The volume per atom and band gap of crystals of space group R3m that contain tellurium

I ran LDA calculations in GPAW 26.7.0 for 15 crystals of space group R3m that contain tellurium, and the table below gives the volume per atom and band gap that came out of them.

```
crystal    volume per atom (Å³)  band gap (eV)
Cd3HgTe3S                30.348           0.19
BiSbTeSe2                27.827           0.22
Ga2GeTe                  25.482           0.00
InTe                     33.304           0.17
NbAg3TeS3                25.535           1.37
GePbTe2                  28.463           0.45
HgCdTe2                  32.917           0.00
TaTe2                    24.867           0.00
InCdBiTe                 34.535           0.00
YBiTe3                   31.907           0.67
NbTe2                    24.646           0.00
InCdAsTe                 29.831           0.00
Al2TeSe                  26.740           0.83
ZnBeTeSe                 21.410           1.45
ZnHgTeSe                 27.218           0.00
```

Between the band gap and the volume per atom I can see no clear relation in this table.

The band gaps from LDA tend to be smaller than measured band gaps.